### Worked example: minimum direct gap, effective electron mass and effective hole mass of sheets that contain tellurium

The minimum direct gap, effective electron mass and effective hole mass of 6 sheets that contain tellurium appear in the table that follows. They come from calculations with r2SCAN+D3(BJ), carried out in VASP 6.6.1. All geometries were taken from earlier relaxations with PBE+D3(BJ).

| crystal | form | minimum direct gap (eV) | electron mass (mₑ) | hole mass (mₑ) |
|---|---|---|---|---|
| Bi2Sb4Te3Se6 | single layer | 1.31 | 0.12 | 1.07 |
| AlGaIn2Te2Se2 | 2 layers | 1.18 | 0.23 | 1.70 |
| As2Te3 | 4 layers | 0.58 | 0.91 | 0.46 |
| BiTeCl | 3 layers | 0.57 | 0.19 | 1.57 |
| InTe | 3 layers | 1.18 | 0.31 | 0.92 |
| Bi2Te3 | 3 layers | 0.65 | 0.10 | 0.20 |

Looking down the minimum direct gap column, the values run from 0.57 eV for BiTeCl up to 1.31 eV for Bi2Sb4Te3Se6. Setting the minimum direct gap against the effective electron mass, we find no consistent pattern in these crystals. The minimum direct gap hardly distinguishes As2Te3 (0.58 eV) from BiTeCl (0.57 eV), yet their effective electron masses differ markedly, at 0.91 mₑ and 0.19 mₑ.